### Table of maximum atomic spin moment and gap between filled and empty levels for point defects in crystals that contain manganese

The table lists maximum atomic spin moment and gap between filled and empty levels for 9 point defects in crystals that contain manganese, calculated with LDA in CP2K 2026.2. The crystal structures had been relaxed with PBE before these calculations.

| crystal | crystal structure | defect | max. spin moment of an atom (μB) | gap between filled and empty levels (eV) |
|---|---|---|---|---|
| RbMnF3 | cubic perovskite | Mn vacancy, cell of 29 atoms | 4.77 | 0.000 |
| MnGeO3 | R3c | O interstitial, cell of 41 atoms | 4.72 | 0.000 |
| K2MnTe2 | Ibam | Bi-doped, cell of 30 atoms | 4.64 | 0.271 |
| MnCdO2 | C2/m | Cd-on-Mn antisite, cell of 32 atoms | 4.61 | 0.000 |
| MnO | R-3m | O vacancy, cell of 27 atoms | 4.60 | 0.583 |
| TiMnO3 | R-3 | Sb-doped, cell of 40 atoms | 4.60 | 0.171 |
| MgTi2MnO6 | R3 | Mg vacancy, cell of 39 atoms | 4.51 | 0.000 |
| V2Mn2O7 | C2/m | In-doped, cell of 33 atoms | 4.50 | 0.000 |
| MnS | I-4m2 | S interstitial, cell of 33 atoms | 4.46 | 0.000 |

Of all entries, the Mn vacancy in RbMnF3 has the largest maximum atomic spin moment (4.77 μB) and the S interstitial in MnS the smallest maximum atomic spin moment (4.46 μB). In this table, the maximum atomic spin moment and the gap between filled and empty levels are not related in any clear way. The maximum atomic spin moment hardly differs between the Cd-on-Mn antisite in MnCdO2 and the O vacancy in MnO, at 4.61 μB and 4.60 μB, while the gap between filled and empty levels is 0.000 eV for the Cd-on-Mn antisite in MnCdO2 and 0.583 eV for the O vacancy in MnO.